### Data memo: minimum direct gap and ionisation energy of films that contain phosphorus

This table collects minimum direct gap and ionisation energy for 10 films that contain phosphorus, all obtained from r2SCAN+rVV10 calculations in VASP. The geometries used here come from an earlier relaxation with PBE.

| crystal | crystal structure | film | minimum direct gap (eV) | ionisation energy (eV) |
|---|---|---|---|---|
| AlP(110) | zinc blende | 15.6 Å | 1.94 | 6.01 |
| MgSiP2(010) | Pna2_1 | 4.0 Å | 1.91 | 6.15 |
| Ga3SbP2(010) | Imm2 | 12.2 Å | 0.97 | 4.76 |
| Ga2SbP(11-20) | – | 8 Å, Sb at the surface | 1.63 | 5.22 |
| Al4SbAsP2(010) | Cm | 6.1 Å | 0.40 | 5.49 |
| Al4InAs2P3(11-20) | R3m | 6.0 Å | 0.73 | 5.68 |
| GaBP2(100) | P-4m2 | 15.8 Å | 0.38 | 4.95 |
| AlIn3P4(010) | Cm | 10.3 Å | 1.65 | 5.59 |
| B7As2P5(110) | – | 11 Å, As at the surface | 1.71 | 5.50 |
| GaP(11-20) | – | 8 Å, P at the surface | 2.19 | 5.81 |

Sorting by minimum direct gap shows a tendency: a larger minimum direct gap is usually paired with a higher ionisation energy. Ga3SbP2(010) departs from the tendency relative to Al4SbAsP2(010): a larger minimum direct gap (0.97 eV against 0.40 eV) with a lower ionisation energy (4.76 eV against 5.49 eV). Averaged over the 3 crystals that contain arsenic, the minimum direct gap is 0.95 eV. Over the remaining crystals it is 1.52 eV.